Computed layer spacing and mean nearest-neighbour distance for sheets that contain cadmium

Each row is one of 7 sheets that contain cadmium, and the columns give its layer spacing and mean nearest-neighbour distance as calculated with LDA using SIESTA.

| crystal | form | layer spacing (Å) | mean nearest-neighbour distance (Å) |
|---|---|---|---|
| CdSn3O4 | 2 layers | 4.4832 | 2.181 |
| CdSn5O6 | 2 layers | 4.6204 | 2.182 |
| CdF2 | turned 180°, F over F | 4.7596 | 2.221 |
| CdCl2 | parallel, Cl over a deeper Cl | 5.5812 | 2.604 |
| Zn3CdCl8 | 2 layers | 5.6705 | 2.461 |
| CdI2 | parallel, I over a deeper I | 6.6697 | 2.955 |
| CdPbTe2 | 2 layers | 8.1734 | 2.845 |

In most cases a crystal with a larger mean nearest-neighbour distance than another also has a larger layer spacing. One pair that goes against it is CdCl2 (mean nearest-neighbour distance 2.604 Å, layer spacing 5.5812 Å) and Zn3CdCl8 (mean nearest-neighbour distance 2.461 Å, layer spacing 5.6705 Å). CdCl2 has the larger mean nearest-neighbour distance, yet its layer spacing is smaller. The layer spacing ranges from 4.4832 Å for CdSn3O4 up to 8.1734 Å for CdPbTe2.